Listed below are 6 crystals of four elements with their formation energy and net spin moment per atom. The values were calculated in VASP 6.6.1 at the PBE+U level.

| crystal | structure | formation energy (eV/atom) | net moment per atom (μB) |
|---|---|---|---|
| Ca2AlFeO5 | Ima2 | −2.958 | 0.00 |
| Ca2VWO6 | P2_1/c | −2.836 | 0.00 |
| MnAl3GaO7 | Cmme | −2.648 | 0.42 |
| Gd3MnAlS7 | P6_3 | −1.907 | 0.00 |
| Rb2Li3FeO4 | Ibam | −1.875 | 0.50 |
| GdCo3RuB | P6/mmm | −0.231 | 0.94 |

Where the net spin moment per atom was larger, the formation energy was usually higher too. MnAl3GaO7 and Gd3MnAlS7 went against this. With a net spin moment per atom of 0.42 μB, MnAl3GaO7 exceeded Gd3MnAlS7, at 0.00 μB, yet the formation energy of MnAl3GaO7 was −2.648 eV/atom and thus lower than the −1.907 eV/atom of Gd3MnAlS7. Splitting the table into the 3 crystals that contain aluminium and the rest gave mean net spin moments per atom of 0.14 μB and 0.48 μB.